Each of the 11 crystals that contain antimony in this table comes with its Poisson's ratio, volume per atom, estimated Vickers hardness and longitudinal speed of sound, as calculated with PET-OMat-S+D3(BJ) in UPET.

```
crystal,Poisson's ratio,volume per atom (Å³),estimated Vickers hardness (GPa),longitudinal speed of sound (km/s)
AlGaIn2Sb3As (Amm2),0.2925,30.161,3.61,3.9
AlInSbAs (Pm),0.2924,28.625,3.87,4.2
Al3GaIn2Sb6 (C2),0.2830,30.893,3.64,4.0
Al2Ga2In2Sb5As (Pm),0.2817,29.823,3.79,4.0
Al3Ga2InSb6 (C2),0.2788,29.913,3.98,4.2
Al3SbAsP (Cm),0.2771,23.759,5.52,5.7
Al5Ga3Sb3As5 (Cm),0.2663,25.093,5.20,4.9
Al5Ga3Sb8 (Cm),0.2640,29.035,4.34,4.4
Ga3SbAsP (Imm2),0.2608,23.836,5.44,4.7
InBSbP (P3m1),0.2571,21.555,6.25,4.9
AlGa4Sb5 (R3m),0.2496,28.870,4.48,4.1
```

A higher estimated Vickers hardness mostly comes with a lower Poisson's ratio. Compare Al3SbAsP with AlGa4Sb5. Al3SbAsP has a higher estimated Vickers hardness, 5.52 GPa against 4.48 GPa, and still its Poisson's ratio, at 0.2771, is higher than that of AlGa4Sb5, at 0.2496.

One caution applies here. Whether every one of these crystals can be made is not something such calculations reveal, and some are known only on paper.